**Calculated shear modulus and maximum zone-centre phonon frequency without LO shift of crystals that contain oxygen**

The table below lists shear modulus and maximum zone-centre phonon frequency without LO shift for 10 crystals that contain oxygen, all calculated at the PET-OMAD-S level with UPET 0.3.1.

```json
[
  {"crystal": "Li2O", "structure": "antifluorite", "shear modulus (GPa)": 69.39, "max. phonon at Γ, no LO shift (cm⁻¹)": 536.1},
  {"crystal": "PbSb2O6", "structure": "P-31m", "shear modulus (GPa)": 42.57, "max. phonon at Γ, no LO shift (cm⁻¹)": 618.8},
  {"crystal": "PdO", "structure": "P4_2/mmc", "shear modulus (GPa)": 33.96, "max. phonon at Γ, no LO shift (cm⁻¹)": 623.2},
  {"crystal": "Sr2ScVO6", "structure": "P4/mmm", "shear modulus (GPa)": 91.63, "max. phonon at Γ, no LO shift (cm⁻¹)": 788.2},
  {"crystal": "BiVO4", "structure": "I4_1/a", "shear modulus (GPa)": 48.10, "max. phonon at Γ, no LO shift (cm⁻¹)": 795.7},
  {"crystal": "K3W4O12", "structure": "Im-3m", "shear modulus (GPa)": 127.23, "max. phonon at Γ, no LO shift (cm⁻¹)": 804.3},
  {"crystal": "SiO2", "structure": "Pa-3", "shear modulus (GPa)": 221.66, "max. phonon at Γ, no LO shift (cm⁻¹)": 806.1},
  {"crystal": "ZrWO4F2", "structure": "Pmmm", "shear modulus (GPa)": 70.58, "max. phonon at Γ, no LO shift (cm⁻¹)": 943.3},
  {"crystal": "Nb2SbAsO10", "structure": "Pm", "shear modulus (GPa)": 47.08, "max. phonon at Γ, no LO shift (cm⁻¹)": 945.7},
  {"crystal": "MgCdC2O6", "structure": "R-3", "shear modulus (GPa)": 47.88, "max. phonon at Γ, no LO shift (cm⁻¹)": 1404.0}
]
```

Ranked by shear modulus, SiO2 stands at the top with 221.66 GPa and PdO at the bottom with 33.96 GPa. Here, maximum zone-centre phonon frequency without LO shift seems unrelated to shear modulus.